### Crystals of space group P4mm that contain ruthenium: density and volume per atom

The table gives calculated values of the density and volume per atom for 11 crystals of space group P4mm that contain ruthenium. The calculations were done in GPAW with PBE. The column with the mean atomic mass follows from the formula alone and is not a calculated result.

```
crystal	density (g/cm³)	mean atomic mass (u)	volume per atom (Å³)
Al2NiRu	6.86	53	12.9
Al2CoRu	6.99	53	12.7
Al2CuRu	6.70	55	13.5
Al7Cu3Ir2Ru2	8.46	69	13.6
Co3Ni3Ru2	9.81	69	11.7
Ti3Al3RhRu5	8.13	69	14.2
NiPtRu3Si5	9.01	70	12.9
TaAlNiRu	10.72	92	14.2
NiAgRu2	10.86	92	14.1
Cd3CoAgRu3	10.13	101	16.5
TaCoPtRu	15.25	134	14.6
```

There is a general tendency for the density and the mean atomic mass to rise together, so a higher density usually comes with a higher mean atomic mass. An exception is Al2CoRu: its density is higher than that of Al2CuRu (6.99 g/cm³ against 6.70 g/cm³), yet its mean atomic mass is lower (53 u against 55 u).

For Al2CuRu the volume per atom is 13.5 Å³, compared with 12.7 Å³ for Al2CoRu. Because density equals the mean atomic mass divided by the volume per atom, this larger volume is why Al2CuRu is the less dense crystal despite its heavier atoms. Looking at the density, the two ends of the range are TaCoPtRu with 15.25 g/cm³ and Al2CuRu with 6.70 g/cm³. The 6 crystals that contain aluminium have a mean density of 7.98 g/cm³, while the others have a mean density of 11.01 g/cm³.

In general, PBE slightly overestimates volumes, which means the densities it gives are slightly too low.